The net spin moment per atom and surface energy of 9 films that contain cobalt appear in the table that follows. They come from calculations with PBE, carried out in GPAW.

```
crystal	crystal structure	film	net moment per atom (μB)	surface energy (J/m²)
CoNiSi2(110)	Pmm2	8.7 Å	0.0	1.23
Al2CoCu(110)	P4/mmm	12.2 Å	0.1	1.53
TiCo(110)	CsCl type	8.4 Å	0.1	1.84
AlCo(100)	Pmmn	9.4 Å	0.2	1.95
CoIr(11-20)	R-3m	8.0 Å	0.9	2.59
Fe2CoNi(110)	Pmmm	8.2 Å	1.9	2.14
FeCo2(0001)	P-3m1	18.5 Å	1.9	2.25
FeCo(11-20)	R-3m	6.3 Å	2.2	2.37
Fe3Co(110)	Fm-3m	6.0 Å	2.4	2.43
```

Crystals with a larger net spin moment per atom tend, on the whole, to have a higher surface energy as well. This does not hold for every pair. Although the net spin moment per atom of FeCo(11-20) (2.2 μB) is larger than that of CoIr(11-20) (0.9 μB), the surface energy of FeCo(11-20) is lower: 2.37 J/m² against 2.59 J/m². Splitting the table, the mean net spin moment per atom is 2.1 μB for the 4 crystals that contain iron and 0.3 μB for the remaining ones. The largest net spin moment per atom in the table belongs to Fe3Co(110), at 2.4 μB, and the smallest to CoNiSi2(110), at 0.0 μB.